**Table of mean nearest-neighbour distances for crystals of space group P4/mmm**

The table below lists the mean nearest-neighbour distances of 9 crystals of space group P4/mmm, calculated with r2SCAN in the unnamed plane-wave code. The mean atomic mass is not a calculated result but follows directly from the chemical formula.

```
crystal    mean nearest-neighbour distance (Å)  mean atomic mass (u)
CdHgTeS                                 2.8772                 118.2
AlRu3W2                                 2.6346                 116.3
HfFePd6                                 2.7459                 109.1
InNi2Ag                                 2.6765                  85.0
Zn3Ni                                   2.5188                  63.7
Hf3GeO8                                 2.1561                  61.3
Ba2TiNbO6                               2.1806                  51.1
NaLaZr2O6                               2.2159                  44.0
SrFeO2                                  2.3796                  43.9
```

Of the crystals listed, CdHgTeS has the largest mean nearest-neighbour distance, at 2.8772 Å, and Hf3GeO8 has the smallest, at 2.1561 Å. As a rule, though with some exceptions, the mean nearest-neighbour distance is larger for crystals whose mean atomic mass is higher. Against this tendency, the mean nearest-neighbour distance of Hf3GeO8 is smaller than that of SrFeO2, 2.1561 Å as opposed to 2.3796 Å, even though Hf3GeO8 has the higher mean atomic mass of the two (61.3 u as opposed to 43.9 u).